Table of formation energy and density of states near the Fermi level for crystals that contain platinum

Each row of the table is one of 13 crystals that contain platinum. The columns give the formation energy and density of states near the Fermi level. All entries were obtained with r2SCAN in the unnamed code.

| crystal | structure | formation energy (eV/atom) | DOS within 0.2 eV of the Fermi level (states/eV per atom) |
|---|---|---|---|
| Cu2PtRh | P4/mmm | 0.0059 | 0.901 |
| LaPt2 | cubic Laves | −1.1616 | 0.353 |
| Zr2Ni2PtRuSi4 | C222 | −0.8649 | 0.449 |
| Pt2SiGe | Pmma | −0.4721 | 0.165 |
| NiPtSi2 | Pmc2_1 | −0.5821 | 0.220 |
| ThPt2 | cubic Laves | −1.0605 | 0.767 |
| ScInPdPt | F-43m | −0.9897 | 0.446 |
| PdPt3SiGe3 | Pm | −0.5135 | 0.247 |
| Cu3AgPt2 | P3m1 | −0.0770 | 0.343 |
| LiPt7 | Fm-3m | −0.2778 | 1.059 |
| PtSiSnC | P3m1 | 0.0921 | 0.396 |
| Zr2Pt3Ir3B2 | P4mm | −0.6906 | 0.376 |
| NbPtMo2 | P4_2/mmc | −0.2133 | 1.155 |

The density of states near the Fermi level and the formation energy show no clear relation in this table. Sorted by formation energy, the table starts with LaPt2 at −1.1616 eV/atom. It ends with PtSiSnC at 0.0921 eV/atom.